This table gathers calculated effective hole mass and mean nearest-neighbour distance for 17 crystals of space group Pnma. The calculations were done in VASP 6.6.1 with PBE.

```
crystal   hole mass (mₑ)  mean nearest-neighbour distance (Å)
ZnTeO4               2.1                               1.8835
LiTaGeO5             2.7                               1.8245
LaLuO3               1.0                               2.2401
PbCO3                1.0                               1.5632
CaZrS3               0.4                               2.6103
Bi2Se3               0.6                               2.7974
CaSO3                2.6                               1.7215
Mg2SnS4              0.7                               2.4557
AgS                  2.4                               2.3470
Sc2PbS4              0.6                               2.6444
LaSeBr               0.6                               3.0454
YCrO3                2.4                               2.0483
CaSeO3               1.8                               1.8658
KSrVO4               2.3                               1.9680
GdScO3               1.1                               2.1426
Al2SiO5              2.4                               1.6914
YScO3                1.0                               2.1316
```

- LaSeBr has the largest mean nearest-neighbour distance here, 3.0454 Å, while PbCO3 has the smallest mean nearest-neighbour distance, 1.5632 Å.
- Crystals with a larger effective hole mass mostly have a smaller mean nearest-neighbour distance.
- AgS and PbCO3 go against this. Although AgS has the larger effective hole mass of the two, 2.4 mₑ against 1.0 mₑ, its mean nearest-neighbour distance is larger, 2.3470 Å against 1.5632 Å.